Table of substitution energy and change in volume per atom for platinum-doped crystals

Included here are 13 platinum-doped crystals, each with its substitution energy and change in volume per atom. The calculations were carried out in UPET at the PET-OMat-S level.

```
crystal	crystal structure	defect	substitution energy (eV)	change in volume (%)
Al3Cu2	P-3m1	Pt-doped, cell of 30 atoms	-2.2	0.86
AlCu	R-3m	Pt-doped, cell of 32 atoms	-1.5	0.69
AlAgTe2	Pm	Pt-doped, cell of 32 atoms	-1.2	-1.12
Zr4Co7Si6	Im-3m	Pt-doped, cell of 34 atoms	-1.1	1.14
HfCo2	cubic Laves	Pt-doped, cell of 24 atoms	-0.8	2.05
NbAl2Ru	I-4m2	Pt-doped, cell of 32 atoms	-0.7	0.62
InAg3	Cmmm	Pt-doped, +0.5% biaxial strain in the (110) plane, cell of 32 atoms	-0.5	-0.74
NiCu	P4/mmm	Pt-doped, cell of 32 atoms	-0.5	1.32
BaPd2As2	I4/mmm	Pt-doped, cell of 25 atoms	0.1	0.47
CuPd	CsCl type	Pt-doped, cell of 32 atoms	0.5	1.07
NbN	NiAs type	Pt-doped, cell of 36 atoms	4.8	0.67
LiCl	rock salt	Pt-doped, cell of 32 atoms	5.6	3.51
TiN	rock salt	Pt-doped, cell of 54 atoms	7.3	0.72
```

Across these entries, change in volume per atom does not follow substitution energy in any obvious way. The values of change in volume per atom span from -1.12 % (Pt-doped AlAgTe2) up to 3.51 % (Pt-doped LiCl). The pure elements serve as the source and sink of exchanged atoms, and all defects are neutral.